# Films with (101) faces: work function and density of states near the Fermi level

We calculate the work function and density of states near the Fermi level of 11 films with (101) faces with r2SCAN, using VASP 6.6.1, and collect the results in the table below. The crystal structures used here are relaxed beforehand with PBEsol.

```
crystal        crystal structure                     film  work function (eV)  DOS within 0.2 eV of the Fermi level (states/eV per atom)
AlW2Ge3(101)                   –  12 Å, Al at the surface                4.48                                                      0.501
PdPb2(101)                I4/mcm                    8.9 Å                3.99                                                      0.518
Ti3Pd2Bi(101)                  –  12 Å, Bi at the surface                4.40                                                      0.725
NbIr(101)                      –   9 Å, Nb at the surface                4.62                                                      0.813
MgTi3Pd2(101)                  –  12 Å, Mg at the surface                3.32                                                      0.793
NbRh(101)                      –  11 Å, Nb at the surface                4.27                                                      0.671
TlNi2Se2(101)             I4/mmm                    7.3 Å                4.87                                                      0.947
FeBi2(101)                I4/mcm                    8.7 Å                3.97                                                      0.720
Zr2Ni(101)                I4/mcm                    4.0 Å                3.57                                                      1.051
La2BiO2(101)              I4/mmm                    7.7 Å                2.05                                                      0.328
W3Si4As2(101)                  –   9 Å, As at the surface                4.65                                                      0.240
```

We find no clear link between work function and density of states near the Fermi level in these data. At the top of the range for work function stands TlNi2Se2(101) with 4.87 eV. At the bottom stands La2BiO2(101) with 2.05 eV.